In the table below, 13 crystals that contain germanium are listed together with their band gap and effective hole mass, which were calculated with SCAN using VASP 6.6.1. Relaxation of the crystal structures had been carried out with rev-vdW-DF2 in advance. The mean atomic mass is included for reference. It is obtained from the formula, not from the calculations.

| crystal | structure | mean atomic mass (u) | band gap (eV) | hole mass (mₑ) |
|---|---|---|---|---|
| GeSnO2 | Cmc2_1 | 55.8 | 1.8 | 0.959 |
| GeSnO2 | P2_1/m | 55.8 | 1.4 | 0.594 |
| ZnGeSn2O4 | Cm | 54.9 | 1.3 | 2.452 |
| GeSnS2 | Pmc2_1 | 63.9 | 1.1 | 0.560 |
| GeSnS2 | P2_1/m | 63.9 | 0.9 | 0.418 |
| GeSnO2 | Pmc2_1 | 55.8 | 0.9 | 0.553 |
| GeSnSe2 | Pmc2_1 | 87.3 | 0.8 | 0.358 |
| ScGe2SbSe5 | P3m1 | 78.5 | 0.7 | 0.505 |
| GeSnSe2 | P2_1/m | 87.3 | 0.7 | 0.242 |
| GaGe2BiS5 | P3m1 | 64.9 | 0.4 | 0.394 |
| ScGe2SbTe5 | P3m1 | 105.6 | 0.4 | 0.100 |
| GeSnSe2 | Cmc2_1 | 87.3 | 0.3 | 0.299 |
| GeSb2Te2Se2 | R3m | 104.2 | 0.3 | 0.928 |

For most entries, a higher mean atomic mass is accompanied by a smaller effective hole mass. GeSb2Te2Se2 and GeSnS2 (P2_1/m) run against this tendency. Although GeSb2Te2Se2 has the higher mean atomic mass (104.2 u, compared with 63.9 u for GeSnS2 (P2_1/m)), its effective hole mass of 0.928 mₑ is larger than the 0.418 mₑ of GeSnS2 (P2_1/m). In this set, the effective hole mass is largest for ZnGeSn2O4 and smallest for ScGe2SbTe5, with values of 2.452 mₑ and 0.100 mₑ.